# Computed Fermi velocity and density of states near the Fermi level of selected crystals that contain indium

The following values of the Fermi velocity and density of states near the Fermi level refer to 7 crystals that contain indium and were obtained from PW91 calculations performed with VASP. The structural parameters on which these values rest were obtained in an earlier relaxation with PBE. While the other quantities are calculated, the mean atomic mass is fixed by the chemical formula.

```json
[
  {"crystal": "InBi (R-3m)", "mean Fermi velocity (×10⁵ m/s)": 10.646, "mean atomic mass (u)": 161.90, "DOS within 0.2 eV of the Fermi level (states/eV per atom)": 0.61},
  {"crystal": "ScInBiN (P3m1)", "mean Fermi velocity (×10⁵ m/s)": 4.118, "mean atomic mass (u)": 95.69, "DOS within 0.2 eV of the Fermi level (states/eV per atom)": 0.43},
  {"crystal": "InBi (NiAs type)", "mean Fermi velocity (×10⁵ m/s)": 7.666, "mean atomic mass (u)": 161.90, "DOS within 0.2 eV of the Fermi level (states/eV per atom)": 0.64},
  {"crystal": "GaInBi2 (R-3m)", "mean Fermi velocity (×10⁵ m/s)": 9.116, "mean atomic mass (u)": 150.63, "DOS within 0.2 eV of the Fermi level (states/eV per atom)": 0.63},
  {"crystal": "InBi (CsCl type)", "mean Fermi velocity (×10⁵ m/s)": 10.934, "mean atomic mass (u)": 161.90, "DOS within 0.2 eV of the Fermi level (states/eV per atom)": 0.62},
  {"crystal": "LiInO (P4/mmm)", "mean Fermi velocity (×10⁵ m/s)": 7.518, "mean atomic mass (u)": 45.92, "DOS within 0.2 eV of the Fermi level (states/eV per atom)": 0.16},
  {"crystal": "AlIn (P4/mmm)", "mean Fermi velocity (×10⁵ m/s)": 14.451, "mean atomic mass (u)": 70.90, "DOS within 0.2 eV of the Fermi level (states/eV per atom)": 0.43}
]
```

Among the crystals listed, InBi (NiAs type) has the highest density of states near the Fermi level, at 0.64 states/eV per atom, and LiInO the lowest, at 0.16 states/eV per atom. Taken as a whole, the data suggest that a higher density of states near the Fermi level is usually accompanied by a higher mean atomic mass. GaInBi2 and InBi (R-3m) illustrate that the relation is not strict: GaInBi2 has the higher density of states near the Fermi level of the two (0.63 states/eV per atom against 0.61 states/eV per atom), yet the lower mean atomic mass (150.63 u against 161.90 u).